Density, formation energy and volume per atom for a set of crystals that contain germanium

Calculations with PBEsol, carried out in Quantum ESPRESSO, give the density, formation energy and volume per atom of the 11 crystals that contain germanium listed below. Unlike the other columns, the mean atomic mass is not calculated but follows directly from the formula.

```json
[
  {"crystal": "GeO2 (Fd-3m)", "mean atomic mass (u)": 34.88, "density (g/cm³)": 2.767, "formation energy (eV/atom)": -1.542, "volume per atom (Å³)": 20.93},
  {"crystal": "Ca6SiGeO2 (Imm2)", "mean atomic mass (u)": 37.32, "density (g/cm³)": 3.049, "formation energy (eV/atom)": -1.597, "volume per atom (Å³)": 20.32},
  {"crystal": "YNi2GeB2 (I4/mmm)", "mean atomic mass (u)": 50.09, "density (g/cm³)": 6.458, "formation energy (eV/atom)": -0.187, "volume per atom (Å³)": 12.88},
  {"crystal": "RbGeCl3 (P2_1/m)", "mean atomic mass (u)": 52.89, "density (g/cm³)": 2.898, "formation energy (eV/atom)": -1.365, "volume per atom (Å³)": 30.30},
  {"crystal": "GeSnS4 (P-42_1m)", "mean atomic mass (u)": 53.26, "density (g/cm³)": 4.139, "formation energy (eV/atom)": -0.152, "volume per atom (Å³)": 21.37},
  {"crystal": "TiGe (P4/nmm)", "mean atomic mass (u)": 60.25, "density (g/cm³)": 6.281, "formation energy (eV/atom)": -0.498, "volume per atom (Å³)": 15.93},
  {"crystal": "PdSiGe (P4/nmm)", "mean atomic mass (u)": 69.05, "density (g/cm³)": 7.148, "formation energy (eV/atom)": -0.001, "volume per atom (Å³)": 16.04},
  {"crystal": "Sr3GeSe4 (Pm-3m)", "mean atomic mass (u)": 81.42, "density (g/cm³)": 4.824, "formation energy (eV/atom)": -1.541, "volume per atom (Å³)": 28.03},
  {"crystal": "GeSn14C (F-43m)", "mean atomic mass (u)": 109.16, "density (g/cm³)": 5.828, "formation energy (eV/atom)": 0.220, "volume per atom (Å³)": 31.10},
  {"crystal": "GeSnTe2 (Cm)", "mean atomic mass (u)": 111.63, "density (g/cm³)": 6.524, "formation energy (eV/atom)": -0.186, "volume per atom (Å³)": 28.41},
  {"crystal": "CsGeI3 (cubic perovskite)", "mean atomic mass (u)": 117.25, "density (g/cm³)": 4.810, "formation energy (eV/atom)": -1.023, "volume per atom (Å³)": 40.48}
]
```

In most cases, a crystal with a higher formation energy also has a higher density. An exception to the tendency is found in GeSnS4 and TiGe, where the formation energy is higher for GeSnS4 (-0.152 eV/atom versus -0.498 eV/atom) while the density of GeSnS4 is lower (4.139 g/cm³ versus 6.281 g/cm³).